The mean nearest-neighbour distances shown below were not measured but calculated, with PBEsol in VASP 6.6.1, for 7 crystals that contain lead. We should keep in mind that the mean atomic mass is fixed by the formula and is therefore not a calculated result.

| crystal | mean atomic mass (u) | mean nearest-neighbour distance (Å) |
|---|---|---|
| Si7Ge4PbC4 (P3m1) | 46.40 | 2.07 |
| SiPbO4 (Cmmm) | 49.88 | 1.86 |
| Sr2TiPbO6 (P4/mmm) | 52.63 | 2.14 |
| CsRbSnPbCl6 (P2/m) | 75.70 | 2.92 |
| CdSn2PbTe3Se (Pmmm) | 127.35 | 3.02 |
| YPb3 (Cu3Au type) | 177.63 | 3.40 |
| BaPb3 (R-3m) | 189.73 | 3.36 |

Of all the crystals listed, YPb3 has the largest mean nearest-neighbour distance (3.40 Å) and SiPbO4 the smallest (1.86 Å). The mean nearest-neighbour distance and the mean atomic mass generally go up together here: where the mean nearest-neighbour distance is larger, the mean atomic mass is usually higher too. We should not expect the rule to hold for every pair. For Si7Ge4PbC4 and SiPbO4, the mean nearest-neighbour distance values are 2.07 Å and 1.86 Å, so Si7Ge4PbC4 has the larger one, but the mean atomic mass values are 46.40 u and 49.88 u, and the mean atomic mass of Si7Ge4PbC4 is lower.